## Calculated c-axis lattice thermal conductivity at 300 K, lattice parameter a and effective electron mass for crystals of space group P6_3mc that contain sulfur

Calculated with PBEsol in VASP, the c-axis lattice thermal conductivity at 300 K, lattice parameter a and effective electron mass of 6 crystals of space group P6_3mc that contain sulfur are collected in the table below.

<table>
<tr><th>crystal</th><th>c-axis lattice thermal conductivity at 300 K (W/(m K))</th><th>a (Å)</th><th>electron mass (mₑ)</th></tr>
<tr><td>CdS</td><td>11</td><td>4.13</td><td>0.11</td></tr>
<tr><td>CdZnS2</td><td>9</td><td>3.94</td><td>0.14</td></tr>
<tr><td>ZnBeS2</td><td>21</td><td>3.60</td><td>0.40</td></tr>
<tr><td>ZnHgS2</td><td>1</td><td>3.95</td><td>0.06</td></tr>
<tr><td>ZnS</td><td>33</td><td>3.79</td><td>0.17</td></tr>
<tr><td>MgS</td><td>21</td><td>4.01</td><td>0.25</td></tr>
</table>

At 33 W/(m K), the c-axis lattice thermal conductivity at 300 K of ZnS is the highest in the set, and at 1 W/(m K), that of ZnHgS2 is the lowest. The effective electron mass and the c-axis lattice thermal conductivity at 300 K mostly rise together across the table. ZnBeS2 and ZnS run against this tendency: ZnBeS2 has the larger effective electron mass (0.40 mₑ against 0.17 mₑ), yet its c-axis lattice thermal conductivity at 300 K is lower, 21 W/(m K) against 33 W/(m K).